Given below: gap between filled and empty levels and defect formation energy of 8 point defects in crystals that contain oxygen. All values were calculated with r2SCAN, using VASP.

| crystal | crystal structure | defect | gap between filled and empty levels (eV) | defect formation energy (eV) |
|---|---|---|---|---|
| MgMnTeO6 | P312 | Mn interstitial, cell of 28 atoms | 0.00 | -0.085 |
| GeSn3O8 | Pmmm | Sn vacancy (site 1 of 3), cell of 23 atoms | 0.00 | 12.945 |
| LaBi2ClO4 | P4/mmm | Cl interstitial, cell of 33 atoms | 0.00 | 2.751 |
| YNbO4 | P2_1 | O vacancy (site 1 of 4), cell of 23 atoms | 0.26 | 5.823 |
| LuNbO4 | P2/c | O vacancy (4-fold site), cell of 23 atoms | 1.16 | 6.069 |
| Mg3Zn2CdO6 | P3m1 | Zn-on-Mg antisite (site 2 of 3), cell of 36 atoms | 1.37 | 2.553 |
| Sc2AlGaO6 | Cm | O vacancy (next to 2 Al and 1 Sc), cell of 29 atoms | 1.52 | 6.261 |
| Mg2ZnO3 | P2/m | Zn-on-Mg antisite (site 3 of 3), cell of 48 atoms | 3.07 | 2.960 |

Of all entries, the Sn vacancy in GeSn3O8 has the highest defect formation energy and the Mn interstitial in MgMnTeO6 the lowest: 12.945 eV and -0.085 eV. There is no clear relation between the defect formation energy and the gap between filled and empty levels of these crystals. Mean defect formation energy: 1.809 eV for the 3 crystals that contain magnesium, 6.770 eV for the rest. The energies below are for neutral defects, with the pure elements as the source and sink of exchanged atoms.